# Density and volume per atom of crystals of space group P-4m2

Below are the calculated density and volume per atom of 9 crystals of space group P-4m2. The calculations used SevenNet-0 as implemented in SevenNet. The mean atomic mass is not a result of the calculations, but follows directly from the chemical formula.

```
crystal      mean atomic mass (u)  density (g/cm³)  volume per atom (Å³)
Si7C                           26            2.513                17.234
NaLi2AgS2                      35            3.018                19.149
HfSi3O8                        33            2.687                20.126
Si2GeSnO8                      31            2.487                20.895
Ca3Zr3Sn2C2                    66            5.172                21.042
Si3Sn                          51            3.621                23.269
ZrHfSe4                        98            6.849                23.663
Zn2TeSe                        84            5.275                26.550
In2BiAs                       128            6.145                34.691
```

In volume per atom, the table spans from Si7C, at 17.234 Å³, up to In2BiAs, at 34.691 Å³. On the whole, volume per atom and mean atomic mass rise together in this table: where the volume per atom is larger, the mean atomic mass is mostly higher too. The tendency does not hold for Si2GeSnO8 and NaLi2AgS2. Although the volume per atom of Si2GeSnO8 is larger (20.895 Å³ compared with 19.149 Å³), its mean atomic mass of 31 u is lower than the 35 u of NaLi2AgS2.